Calculations with PBEsol in VASP yield the gap between filled and empty levels and maximum atomic spin moment of 10 point defects in crystals that contain germanium, which the table collects.

| crystal | crystal structure | defect | gap between filled and empty levels (eV) | max. spin moment of an atom (μB) |
|---|---|---|---|---|
| TiNi4GeO8 | F-43m | 3.12% N | 0.00 | 1.514 |
| Si5Ge4Sn3 | P3m1 | Si vacancy (site 4 of 5), cell of 35 atoms | 0.00 | 0.011 |
| GeP | – | As-doped, sheet, cell of 36 atoms | 0.04 | 0.077 |
| GeSnS4 | I-4 | Sb-doped, cell of 30 atoms | 0.21 | 0.124 |
| GeSn3O8 | R-3 | Sn vacancy, cell of 23 atoms | 0.00 | 0.493 |
| GeO2 | I4_1/amd | Ag-doped, cell of 30 atoms | 0.30 | 0.332 |
| Si2GeO6 | C2 | In-doped, cell of 36 atoms | 0.00 | 0.122 |
| CrGeTe3 | – | Te-on-Cr antisite, sheet, cell of 30 atoms | 0.00 | 2.864 |
| Mg2TiGeO6 | R3 | Mg-on-Ge antisite, cell of 40 atoms | 0.02 | 0.208 |
| Hf5GeN8 | Pm | 6.25% C | 0.96 | 0.369 |

The gap between filled and empty levels does not follow the maximum atomic spin moment in any recognisable way within this table.